All values of elastic constant C33 and maximum zone-centre phonon frequency without LO shift in the table refer to 6 crystals of space group R-3m and were computed with SevenNet at the SevenNet-l3i5 level.

```
crystal	C33 (GPa)	max. phonon at Γ, no LO shift (cm⁻¹)
HfTi4N5	443.93	562.5
LuTeF	111.23	418.2
Co2Cu3	319.46	327.9
ZnPbS2	116.56	250.8
ZnPbTe2	66.76	110.9
ZnPbSe2	105.61	148.3
```

The maximum zone-centre phonon frequency without LO shift ranges from 110.9 cm⁻¹ for ZnPbTe2 to 562.5 cm⁻¹ for HfTi4N5. The elastic constant C33 and the maximum zone-centre phonon frequency without LO shift tend to increase together, so that crystals whose elastic constant C33 is higher mostly show a higher maximum zone-centre phonon frequency without LO shift. Not all pairs follow the trend. For Co2Cu3, the elastic constant C33 is higher than for LuTeF (319.46 GPa against 111.23 GPa), while the maximum zone-centre phonon frequency without LO shift of Co2Cu3 (327.9 cm⁻¹) is lower than that of LuTeF (418.2 cm⁻¹).